This table covers 9 films with (100) faces. Their density of states near the Fermi level, work function and surface energy were calculated in GPAW 26.7.0 at the LDA level.

```
crystal,crystal structure,film,DOS within 0.2 eV of the Fermi level (states/eV per atom),work function (eV),surface energy (J/m²)
WMoSi4(100),Cmmm,11.2 Å,0.43,4.50,2.56
NbAs2(100),C2/m,12.1 Å,0.47,4.87,1.78
W3Mo2(100),C2/m,12.8 Å,0.74,4.62,3.82
TaW5(100),P2/m,10.9 Å,0.78,4.41,4.13
TiSi(100),Cmmm,9.0 Å,0.78,4.13,1.88
ZrVSi2(100),Pmn2_1,7.3 Å,0.87,4.17,2.17
NbW(100),Cmmm,8.0 Å,0.98,4.19,3.64
Zr4ZnPt(100),C2/m,10.7 Å,1.15,4.05,2.24
CoRh(100),Pmmn,5.2 Å,1.59,5.00,3.01
```

Comparing work function with surface energy across the table reveals no clear pattern. In this set, the surface energy is highest for TaW5(100) (4.13 J/m²) and lowest for NbAs2(100) (1.78 J/m²).

For ZrVSi2(100) and NbW(100), the work function barely differs (4.17 eV, 4.19 eV), while the surface energy does (2.17 J/m², 3.64 J/m²). Averaged over the 4 entries that contain tungsten, the surface energy is 3.54 J/m². For the rest it is 2.22 J/m².